# Crystals of space group R-3m: Debye temperature and minimum optical phonon frequency

Below you'll find Debye temperature and minimum optical phonon frequency for 8 crystals of space group R-3m. These are calculated values (PET-OMAD-S, run in UPET 0.3.1).

| crystal | elastic Debye temperature (K) | min. optical phonon at Γ (cm⁻¹) |
|---|---|---|
| Cs4HgP2 | 113.3 | 30.2 |
| Rb4HgP2 | 132.9 | 35.3 |
| LuTlTe2 | 150.1 | 44.4 |
| K4HgP2 | 169.9 | 48.9 |
| CsLuS2 | 209.8 | 52.3 |
| AgSbTe2 | 189.2 | 76.3 |
| CaZrBi2 | 194.3 | 88.4 |
| MgHfAs2 | 289.6 | 107.0 |

Crystals with a higher minimum optical phonon frequency mostly have a higher Debye temperature as well, though not in every case. AgSbTe2 doesn't fit that tendency. Its minimum optical phonon frequency is higher than that of CsLuS2 (76.3 cm⁻¹ against 52.3 cm⁻¹), yet its Debye temperature is lower (189.2 K against 209.8 K).